Computed mean nearest-neighbour distance, surface energy and work function across films with (110) faces

The table below lists the mean nearest-neighbour distance, surface energy and work function of 12 films with (110) faces. I calculate all values with LDA in GPAW.

```json
[
  {"crystal": "WSi2(110)", "crystal structure": "I4/mmm", "film": "6.8 Å", "mean nearest-neighbour distance (Å)": 2.51, "surface energy (J/m²)": 2.6, "work function (eV)": 4.58},
  {"crystal": "AlAu2(110)", "crystal structure": "I4/mmm", "film": "11.7 Å", "mean nearest-neighbour distance (Å)": 2.71, "surface energy (J/m²)": 1.0, "work function (eV)": 4.99},
  {"crystal": "PbSe(110)", "crystal structure": "rock salt", "film": "6.4 Å", "mean nearest-neighbour distance (Å)": 2.95, "surface energy (J/m²)": 0.7, "work function (eV)": 4.54},
  {"crystal": "HfC(110)", "crystal structure": "rock salt", "film": "4.9 Å", "mean nearest-neighbour distance (Å)": 2.23, "surface energy (J/m²)": 4.2, "work function (eV)": 3.95},
  {"crystal": "Nb(110)", "crystal structure": "bcc", "film": "13.8 Å", "mean nearest-neighbour distance (Å)": 2.75, "surface energy (J/m²)": 2.4, "work function (eV)": 4.77},
  {"crystal": "Ag(110)", "crystal structure": "fcc", "film": "8.5 Å", "mean nearest-neighbour distance (Å)": 2.76, "surface energy (J/m²)": 1.4, "work function (eV)": 4.64},
  {"crystal": "TaNbC2(110)", "crystal structure": "P4/mmm", "film": "4.4 Å", "mean nearest-neighbour distance (Å)": 2.11, "surface energy (J/m²)": 2.1, "work function (eV)": 3.71},
  {"crystal": "TiTaSi2Ge2(110)", "crystal structure": "F222", "film": "4.2 Å", "mean nearest-neighbour distance (Å)": 2.50, "surface energy (J/m²)": 1.6, "work function (eV)": 4.67},
  {"crystal": "TiCu(110)", "crystal structure": "P4/mmm", "film": "7.4 Å", "mean nearest-neighbour distance (Å)": 2.56, "surface energy (J/m²)": 2.1, "work function (eV)": 4.11},
  {"crystal": "Ga2CoRu(110)", "crystal structure": "P4/mmm", "film": "4.1 Å", "mean nearest-neighbour distance (Å)": 2.44, "surface energy (J/m²)": 2.1, "work function (eV)": 4.99},
  {"crystal": "Li2AgSn(110)", "crystal structure": "Heusler", "film": "8.9 Å", "mean nearest-neighbour distance (Å)": 2.79, "surface energy (J/m²)": 0.7, "work function (eV)": 3.74},
  {"crystal": "Al2CuAg(110)", "crystal structure": "P4mm", "film": "6.0 Å", "mean nearest-neighbour distance (Å)": 2.60, "surface energy (J/m²)": 1.3, "work function (eV)": 4.60}
]
```

Averaged over the crystals that contain silver, 3 in all, the surface energy is 1.1 J/m². For the rest it is 2.1 J/m². The mean nearest-neighbour distance and the surface energy mostly run against each other. A larger mean nearest-neighbour distance usually comes with a lower surface energy. Nb(110) and TiTaSi2Ge2(110) go against this: Nb(110) has the larger mean nearest-neighbour distance (2.75 Å against 2.50 Å), yet its surface energy is higher, 2.4 J/m² against 1.6 J/m².